# Calculated density of states near the Fermi level and defect formation energy for lithium interstitials

I calculated the density of states near the Fermi level and defect formation energy for 9 lithium interstitials with PBEsol, using Quantum ESPRESSO, and put the results in the table below.

\begin{tabular}{lrrrr}
\hline
crystal & crystal structure & defect & DOS within 0.4 eV of the Fermi level (states/eV per atom) & defect formation energy (eV) \\
\hline
Si3Ge2Sn2C3 & R3m & Li interstitial, cell of 31 atoms & 0.130 & 0.45 \\
Sn & diamond & Li interstitial, cell of 33 atoms & 0.140 & -0.34 \\
CuO & P4\_2/mmc & Li interstitial, cell of 33 atoms & 0.563 & -0.55 \\
Ga2CO & P3m1 & Li interstitial, cell of 37 atoms & 0.095 & -0.64 \\
MgSiAs2 & R-3m & Li interstitial, cell of 53 atoms & 0.366 & -0.11 \\
In2PN & P3m1 & Li interstitial, cell of 37 atoms & 0.095 & -0.84 \\
Al4PN3 & P3m1 & Li interstitial, cell of 33 atoms & 0.119 & 1.10 \\
Ga6PN5 & P3m1 & Li interstitial, cell of 37 atoms & 0.106 & 1.15 \\
ScN & rock salt & Li interstitial, cell of 33 atoms & 0.071 & 2.41 \\
\hline
\end{tabular}

There's no clear trend linking the density of states near the Fermi level to the defect formation energy among these crystals. Of all the crystals listed, the Li interstitial in ScN has the highest defect formation energy and the Li interstitial in In2PN the lowest defect formation energy: 2.41 eV and −0.84 eV, respectively. Averaged over the 4 crystals that contain nitrogen, the defect formation energy is 0.96 eV, compared with −0.24 eV for the others. Defect energies are for neutral defects, with atoms exchanged with the pure elements.